Crystals that contain tungsten and their volume per atom and effective electron mass

For 11 crystals that contain tungsten, the volume per atom and effective electron mass were calculated with PBE+D3(BJ). The program used was the unnamed code. The table below shows the results. The mean atomic mass in the table is not a result of the calculations. It follows directly from the chemical formula.

\begin{tabular}{lrrr}
\hline
crystal & volume per atom (Å³) & mean atomic mass (u) & electron mass (mₑ) \\
\hline
WMo3SeS7 (P3m1) & 17.621 & 64.59 & 0.68 \\
W3MoO8 (Imm2) & 11.533 & 64.62 & 0.65 \\
WMoS4 (Pmma) & 17.381 & 68.01 & 0.60 \\
W3MoS4O4 (Cm) & 14.697 & 69.98 & 0.65 \\
W2Mo2SeS7 (Pm) & 17.691 & 71.91 & 0.63 \\
W3MoS6O2 (Cm) & 16.323 & 72.65 & 0.90 \\
WMoTe2S2 (P3m1) & 20.355 & 99.85 & 0.50 \\
WSe3 (P4/ncc) & 27.888 & 105.19 & 0.33 \\
WMoTe2SeS (P3m1) & 21.105 & 107.67 & 0.50 \\
WMoTe2Se2 (P3m1) & 21.947 & 115.49 & 0.46 \\
WMoTe4 (P-6m2) & 24.234 & 131.70 & 0.42 \\
\hline
\end{tabular}

- The effective electron mass is largest for W3MoS6O2, at 0.90 mₑ, and smallest for WSe3, at 0.33 mₑ.
- When the crystals are compared by effective electron mass, those with a larger effective electron mass mostly have a smaller volume per atom.
- W3MoS6O2 and W3MoO8 do not follow this tendency. W3MoS6O2 has the larger effective electron mass (0.90 mₑ against 0.65 mₑ), but its volume per atom is larger (16.323 Å³ against 11.533 Å³).
- For the 3 crystals that contain oxygen, the mean effective electron mass is 0.73 mₑ, compared with 0.52 mₑ for the others.

Calculations of this kind do not show whether all of these crystals can be made. Some of them exist only on paper.